**Density of states near the Fermi level and mean nearest-neighbour distance of crystals of two elements**

We ran HSE06 calculations in the unnamed plane-wave code for 10 crystals of two elements. The table shows the resulting density of states near the Fermi level and mean nearest-neighbour distance. The mean atomic mass is not a calculated result. It follows from the formula.

```json
[
  {"crystal": "Ti2C (CdI2 type)", "DOS within 0.2 eV of the Fermi level (states/eV per atom)": 0.4, "mean nearest-neighbour distance (Å)": 2.0991, "mean atomic mass (u)": 35.9},
  {"crystal": "BaSi2 (CdI2 type)", "DOS within 0.2 eV of the Fermi level (states/eV per atom)": 0.2, "mean nearest-neighbour distance (Å)": 2.7302, "mean atomic mass (u)": 64.5},
  {"crystal": "LiAu8 (I4/mmm)", "DOS within 0.2 eV of the Fermi level (states/eV per atom)": 0.2, "mean nearest-neighbour distance (Å)": 2.8475, "mean atomic mass (u)": 175.9},
  {"crystal": "Zr3N (P6_322)", "DOS within 0.2 eV of the Fermi level (states/eV per atom)": 0.3, "mean nearest-neighbour distance (Å)": 2.2591, "mean atomic mass (u)": 71.9},
  {"crystal": "TaGe (P2_13)", "DOS within 0.2 eV of the Fermi level (states/eV per atom)": 0.3, "mean nearest-neighbour distance (Å)": 2.5808, "mean atomic mass (u)": 126.8},
  {"crystal": "Ta3Ru (Cmcm)", "DOS within 0.2 eV of the Fermi level (states/eV per atom)": 0.4, "mean nearest-neighbour distance (Å)": 2.7599, "mean atomic mass (u)": 161.0},
  {"crystal": "Cu2Rh (CdI2 type)", "DOS within 0.2 eV of the Fermi level (states/eV per atom)": 0.5, "mean nearest-neighbour distance (Å)": 2.5729, "mean atomic mass (u)": 76.7},
  {"crystal": "CoSi (Pnma)", "DOS within 0.2 eV of the Fermi level (states/eV per atom)": 0.2, "mean nearest-neighbour distance (Å)": 2.2529, "mean atomic mass (u)": 43.5},
  {"crystal": "AlCu2 (I4/mmm)", "DOS within 0.2 eV of the Fermi level (states/eV per atom)": 0.2, "mean nearest-neighbour distance (Å)": 2.5485, "mean atomic mass (u)": 51.4},
  {"crystal": "Al3Pt2 (P-3m1)", "DOS within 0.2 eV of the Fermi level (states/eV per atom)": 0.2, "mean nearest-neighbour distance (Å)": 2.5151, "mean atomic mass (u)": 94.2}
]
```

The mean nearest-neighbour distance is largest for LiAu8, with 2.8475 Å, and smallest for Ti2C, with 2.0991 Å. Where the mean atomic mass is higher, the mean nearest-neighbour distance is usually larger too. Compare Al3Pt2 and BaSi2. Al3Pt2 has a higher mean atomic mass (94.2 u, against 64.5 u for BaSi2), but a smaller mean nearest-neighbour distance (2.5151 Å, against 2.7302 Å). The same holds for Zr3N and AlCu2. Zr3N has a higher mean atomic mass than AlCu2 (71.9 u and 51.4 u). Its mean nearest-neighbour distance, however, is smaller (2.2591 Å and 2.5485 Å).